The following table gives the volume per atom and formation energy of 9 crystals that contain platinum. Every value in it was calculated with LDA in the unnamed plane-wave code.

| crystal | structure | volume per atom (Å³) | formation energy (eV/atom) |
|---|---|---|---|
| PdPt7Si4Ge4 | Cm | 15.2 | -0.62 |
| PdPtSiGe | Pm | 15.1 | -0.60 |
| Ti2TaCo6Pt3 | Pmm2 | 12.2 | -0.53 |
| NiPtGe2 | Pmc2_1 | 14.3 | -0.45 |
| NiPtGe2 | Pmn2_1 | 14.4 | -0.43 |
| Co4PtRuSi6 | I-42m | 12.8 | -0.41 |
| CoNiPt2Si2 | R-3m | 14.0 | -0.24 |
| NiPtSi | half-Heusler | 13.9 | -0.23 |
| MnFeNiPt | P4mm | 11.9 | -0.06 |

Of the crystals in the table, PdPt7Si4Ge4 has the largest volume per atom (15.2 Å³) and MnFeNiPt the smallest (11.9 Å³). On the whole, crystals with a higher formation energy have a smaller volume per atom, though the rule is not strict. Compare CoNiPt2Si2 and Ti2TaCo6Pt3. The formation energy is -0.24 eV/atom for CoNiPt2Si2 and -0.53 eV/atom for Ti2TaCo6Pt3, the volume per atom 14.0 Å³ and 12.2 Å³. Here the crystal with the higher formation energy has the larger volume per atom, contrary to the trend. Of the crystals in the table, 4 contain germanium. Their mean volume per atom is 14.8 Å³, against 13.0 Å³ for the remaining ones.

As a rule, LDA underestimates volumes a little, so the densities it gives are a little high. Whether all of these crystals can actually be made is not something these calculations reveal, and some are known only on paper.